## Calculated defect formation energy and outward shift of the neighbours of point defects in crystals that contain silicon

The table below lists the defect formation energy and outward shift of the neighbours of 18 point defects in crystals that contain silicon, all of which were calculated with PET-MAD-S 1.6 in UPET.

```
crystal     crystal structure                                                       defect  defect formation energy (eV)  mean outward shift of neighbours (Å)
Ga2CuSiN4               P-6m2                                 Si vacancy, cell of 31 atoms                         8.265                                   0.4
HfTiSi4                  F222                                 Ti vacancy, cell of 35 atoms                         4.413                                   0.0
Si5C3                    P3m1             C-on-Si antisite (site 5 of 5), cell of 32 atoms                         3.790                                  −0.2
ZrPtSi                   Pnma                                 Pt vacancy, cell of 23 atoms                         2.981                                  −0.1
In2SiS                    R3m                                  S vacancy, cell of 27 atoms                         2.438                                  −0.5
TaSiC2                   P3m1                                 Ta vacancy, cell of 35 atoms                         2.404                                   0.1
ZrTiSi2                P2_1/m   Si vacancy (next to 2 Si, 3 Ti and 4 Zr), cell of 31 atoms                         2.389                                   0.0
CaPd2Si2               I4/mmm                                 Pd vacancy, cell of 24 atoms                         2.133                                   0.0
Nb3Si                   Pm-3n                                 Nb vacancy, cell of 31 atoms                         1.845                                   0.0
HfTiNb2Si4                R3m                   Nb vacancy (site 1 of 2), cell of 31 atoms                         1.824                                  −0.3
TiPd2PtSi4                 Pm           Si-on-Pd antisite (11-fold site), cell of 32 atoms                         1.250                                   0.0
Si4Ge3Sn                 P3m1         Si vacancy (next to 1 Ge and 3 Si), cell of 31 atoms                         1.051                                  −0.5
Si3GeC2                  C222                    C vacancy (site 2 of 3), cell of 23 atoms                         0.863                                   0.0
Si3Ge4Sn                 Pmm2  Sn-on-Ge antisite (next to 2 Si and 2 Sn), cell of 32 atoms                         0.525                                   0.1
Si4Ge5Sn                 Imm2            Sn-on-Ge antisite (site 5 of 5), cell of 30 atoms                         0.331                                   0.1
SiTe2                       –                   Si-on-Te antisite, sheet, cell of 36 atoms                         0.283                                  −0.1
Si6GeSn3C2                 P3             Si-on-C antisite (site 1 of 2), cell of 36 atoms                         0.160                                   0.3
Li2CdSiGe2                R3m                          Ge-on-Si antisite, cell of 24 atoms                        −0.264                                   0.1
```

Knowing the outward shift of the neighbours of a crystal in this table does not give a clear indication of its defect formation energy. At 8.265 eV, the defect formation energy of the Si vacancy in Ga2CuSiN4 is the highest in the table, whereas the Ge-on-Si antisite in Li2CdSiGe2 has the lowest defect formation energy, with −0.264 eV. The mean defect formation energy of the other crystals is 2.835 eV, while the 6 that contain germanium reach a mean of 0.444 eV. The defect energies refer to neutral defects, where atoms are exchanged with the pure elements.